VASP was used to compute the volume per atom, density and Fermi velocity of 10 crystals of space group Pmmn with PBE. The table collects the results. No calculation went into the mean atomic mass. The formula determines it.

| crystal | volume per atom (Å³) | density (g/cm³) | mean Fermi velocity (×10⁵ m/s) | mean atomic mass (u) |
|---|---|---|---|---|
| IrRu | 14.14 | 17.22 | 5.063 | 146.6 |
| AgSn | 22.57 | 8.33 | 9.168 | 113.3 |
| NiPd | 13.28 | 10.32 | 2.213 | 82.6 |
| AlSb | 23.80 | 5.19 | 7.269 | 74.4 |
| AlAg | 16.83 | 6.65 | 9.470 | 67.4 |
| AlCu | 13.71 | 5.48 | 8.457 | 45.3 |
| MgZn | 18.48 | 4.03 | 10.076 | 44.8 |
| CoSi | 11.24 | 6.43 | 2.851 | 43.5 |
| AlCo | 12.22 | 5.84 | 2.101 | 43.0 |
| AlNi | 12.63 | 5.63 | 4.456 | 42.8 |

In most cases, the crystal with the larger volume per atom also has the higher Fermi velocity. AlSb and AlAg go against the trend. The volume per atom is 23.80 Å³ for AlSb and 16.83 Å³ for AlAg. But the Fermi velocity is 7.269 ×10⁵ m/s for AlSb and 9.470 ×10⁵ m/s for AlAg, so it is lower for AlSb. At the top for Fermi velocity stands MgZn, with 10.076 ×10⁵ m/s. At the bottom stands AlCo, with 2.101 ×10⁵ m/s.